Table of point defects in crystals that contain germanium with distance to the site's neighbours and change in volume per atom

We calculate distance to the site's neighbours and change in volume per atom for 12 point defects in crystals that contain germanium with LDA, running Quantum ESPRESSO 7.5, and list the results below.

```json
[
  {"crystal": "SiGe", "crystal structure": "Pmm2", "defect": "C-doped, cell of 24 atoms", "mean distance to neighbours (Å)": 2.01, "change in volume (%)": -5.13},
  {"crystal": "In2Ge2O7", "crystal structure": "C2/m", "defect": "25% Si", "mean distance to neighbours (Å)": 1.63, "change in volume (%)": -2.58},
  {"crystal": "Si3Ge", "crystal structure": "C2/m", "defect": "25% P", "mean distance to neighbours (Å)": 2.35, "change in volume (%)": -1.93},
  {"crystal": "Ge3C", "crystal structure": "R3m", "defect": "Al-doped, cell of 28 atoms", "mean distance to neighbours (Å)": 2.14, "change in volume (%)": -1.11},
  {"crystal": "SiGe9", "crystal structure": "R3m", "defect": "11.1% P", "mean distance to neighbours (Å)": 2.36, "change in volume (%)": -1.01},
  {"crystal": "Pt2Ge", "crystal structure": "P-62m", "defect": "16.7% Pd", "mean distance to neighbours (Å)": 2.69, "change in volume (%)": -0.79},
  {"crystal": "Mo3Ge", "crystal structure": "Pm-3n", "defect": "16.7% W", "mean distance to neighbours (Å)": 2.84, "change in volume (%)": 0.42},
  {"crystal": "Hf4Ni7Ge6", "crystal structure": "Im-3m", "defect": "14.3% Pd", "mean distance to neighbours (Å)": 2.51, "change in volume (%)": 2.20},
  {"crystal": "Ti4Co7Ge6", "crystal structure": "Im-3m", "defect": "14.3% Ru", "mean distance to neighbours (Å)": 2.41, "change in volume (%)": 2.59},
  {"crystal": "Mn2Al2GePb", "crystal structure": "P4mm", "defect": "25% Mo", "mean distance to neighbours (Å)": 2.73, "change in volume (%)": 4.85},
  {"crystal": "Si7Ge", "crystal structure": "Cm", "defect": "14.3% Mg", "mean distance to neighbours (Å)": 2.64, "change in volume (%)": 6.86},
  {"crystal": "ZrGeO4", "crystal structure": "F222", "defect": "25% P, +1.5% biaxial strain in the (110) plane", "mean distance to neighbours (Å)": 2.59, "change in volume (%)": 9.71}
]
```

- We see a general tendency for a larger distance to the site's neighbours to go with a larger change in volume per atom.
- Not every pair follows the pattern. For Mo3Ge with 16.7% W and ZrGeO4 with 25% P, the distances to the site's neighbours are 2.84 Å and 2.59 Å, so Mo3Ge with 16.7% W has the larger distance to the site's neighbours, yet the changes in volume per atom are 0.42 % and 9.71 %, and the change in volume per atom of Mo3Ge with 16.7% W is the smaller one.
- One more counterexample comes from Pt2Ge with 16.7% Pd and Ti4Co7Ge6 with 14.3% Ru. For distance to the site's neighbours, we get 2.69 Å for Pt2Ge with 16.7% Pd and 2.41 Å for Ti4Co7Ge6 with 14.3% Ru. For change in volume per atom, we get -0.79 % for Pt2Ge with 16.7% Pd and 2.59 % for Ti4Co7Ge6 with 14.3% Ru. So Pt2Ge with 16.7% Pd has the larger distance to the site's neighbours but the smaller change in volume per atom.
- The change in volume per atom spans from -5.13 % for C-doped SiGe to 9.71 % for ZrGeO4 with 25% P.